Films with (11-20) faces: minimum direct gap and ionisation energy

This screening covers 10 films with (11-20) faces. For each crystal, the minimum direct gap and ionisation energy were computed at the r2SCAN level using the unnamed code.

| crystal | crystal structure | film | minimum direct gap (eV) | ionisation energy (eV) |
|---|---|---|---|---|
| Li2TaNbO6(11-20) | R-3 | 10.3 Å | 3.7 | 7.306 |
| AlBN2(11-20) | P3m1 | 7.1 Å | 2.6 | 5.097 |
| CuScO2(11-20) | R-3m | 4.8 Å | 2.4 | 4.079 |
| MgHgTe2(11-20) | R3m | 4.6 Å | 2.3 | 5.691 |
| ScInSe2(11-20) | R3m | 3.8 Å | 2.1 | 5.673 |
| BP(11-20) | wurtzite | 9.5 Å | 2.0 | 5.698 |
| SiGe(11-20) | P-6m2 | 11.7 Å, H-capped | 1.8 | 4.604 |
| NaBiO3(11-20) | R-3 | 11.2 Å | 1.3 | 7.225 |
| GaInAs2(11-20) | P3m1 | 10.3 Å | 1.3 | 5.218 |
| GaHgSbTe(11-20) | R3m | 11.1 Å | 0.9 | 4.965 |

Of all crystals listed, Li2TaNbO6(11-20) has the highest ionisation energy (7.306 eV). CuScO2(11-20) has the lowest ionisation energy (4.079 eV). No clear trend links the ionisation energy to the minimum direct gap here. The mean ionisation energy is 6.203 eV for the 3 crystals that contain oxygen. It is 5.278 eV for all other crystals listed.